**Crystals of two elements with their calculated minimum direct gap, estimated Vickers hardness and Poisson's ratio**

This table gives calculated minimum direct gap, estimated Vickers hardness and Poisson's ratio for 9 crystals of two elements. The method is PW91, and the calculations were done in GPAW 26.7.0.

| crystal | structure | minimum direct gap (eV) | estimated Vickers hardness (GPa) | Poisson's ratio |
|---|---|---|---|---|
| BN | wurtzite | 8.3 | 58.1 | 0.118 |
| AlN | wurtzite | 4.1 | 18.3 | 0.244 |
| BAs | zinc blende | 3.3 | 19.0 | 0.140 |
| AlP | zinc blende | 3.1 | 7.1 | 0.261 |
| AlAs | zinc blende | 1.8 | 6.1 | 0.254 |
| GaN | wurtzite | 1.6 | 15.0 | 0.272 |
| GaP | zinc blende | 1.4 | 7.5 | 0.242 |
| AlSb | zinc blende | 1.3 | 4.4 | 0.255 |
| InP | zinc blende | 0.4 | 4.8 | 0.278 |

As a rule here, the estimated Vickers hardness is lower in crystals whose Poisson's ratio is higher. Compare GaN with AlAs. With 0.272 against 0.254, GaN has the higher Poisson's ratio. Its estimated Vickers hardness, however, is higher, at 15.0 GPa against 6.1 GPa. Replacing one element by the next one down its group gives no steady change in the Poisson's ratio: AlP 0.261, AlAs 0.254, AlSb 0.255.